For 11 crystals that contain sulfur we calculated the minimum direct gaps with revTPSS, using VASP 6.6.1. The results are collected in the table below. Before these calculations, all structures had been relaxed with HSE06. Unlike the other columns, the mean atomic mass needs no calculation, since the formula alone determines it.

```json
[
  {"crystal": "CdSn5S6", "structure": "C2/m", "mean atomic mass (u)": 74.86, "minimum direct gap (eV)": 0.3},
  {"crystal": "CuAgHgSiS4", "structure": "I-4", "mean atomic mass (u)": 66.04, "minimum direct gap (eV)": 0.5},
  {"crystal": "CdPb5S6", "structure": "C2/m", "mean atomic mass (u)": 111.73, "minimum direct gap (eV)": 0.9},
  {"crystal": "Ag2GeS3", "structure": "Cmc2_1", "mean atomic mass (u)": 64.09, "minimum direct gap (eV)": 0.9},
  {"crystal": "ZnCuAgSiS4", "structure": "I-4", "mean atomic mass (u)": 49.14, "minimum direct gap (eV)": 1.2},
  {"crystal": "ZnGeS3", "structure": "R-3", "mean atomic mass (u)": 46.84, "minimum direct gap (eV)": 1.3},
  {"crystal": "CuInS2", "structure": "R-3m", "mean atomic mass (u)": 60.62, "minimum direct gap (eV)": 1.3},
  {"crystal": "GaCuS2", "structure": "R-3m", "mean atomic mass (u)": 49.35, "minimum direct gap (eV)": 1.4},
  {"crystal": "MgCuAgSiS4", "structure": "I-4", "mean atomic mass (u)": 44.01, "minimum direct gap (eV)": 1.6},
  {"crystal": "ScCuS2", "structure": "R-3m", "mean atomic mass (u)": 43.16, "minimum direct gap (eV)": 2.0},
  {"crystal": "ZnS", "structure": "R3m", "mean atomic mass (u)": 48.72, "minimum direct gap (eV)": 2.3}
]
```

Of the crystals listed, ZnS has the largest minimum direct gap (2.3 eV) and CdSn5S6 has the smallest minimum direct gap (0.3 eV). The table shows an inverse tendency between mean atomic mass and minimum direct gap. A higher mean atomic mass mostly comes with a smaller minimum direct gap. When ZnS and MgCuAgSiS4 are compared, the tendency is reversed: ZnS has the higher mean atomic mass, 48.72 u against 44.01 u, yet its minimum direct gap is larger, 2.3 eV against 1.6 eV. With almost equal mean atomic mass, 49.14 u for ZnCuAgSiS4 and 48.72 u for ZnS, the two crystals still differ clearly in minimum direct gap, at 1.2 eV and 2.3 eV.